None of the values below were measured. The lattice parameter a and minimum direct gap of these 8 crystals of space group P-6m2 that contain fluorine were calculated with r2SCAN in VASP 6.6.1.

| crystal | a (Å) | minimum direct gap (eV) |
|---|---|---|
| KCdGeO3F | 5.7013 | 1.52 |
| KSrGeO3F | 5.7967 | 3.27 |
| ScZn2Se3F | 3.7669 | 1.63 |
| KCdCO3F | 5.0523 | 2.62 |
| RbCdCO3F | 5.0950 | 2.38 |
| NaCdCO3F | 4.9892 | 2.89 |
| CsCdCO3F | 5.1470 | 2.07 |
| KCaCO3F | 5.0860 | 4.97 |

Looking at lattice parameter a alone, KSrGeO3F leads with 5.7967 Å, and ScZn2Se3F trails with 3.7669 Å. Whatever connection there may be between lattice parameter a and minimum direct gap, it does not show up in these numbers. The 4 crystals that contain potassium have a mean lattice parameter a of 5.4091 Å, the others one of 4.7495 Å.

Not every crystal listed here is guaranteed to be makeable. Calculations of this kind cannot settle that, and some exist only on paper.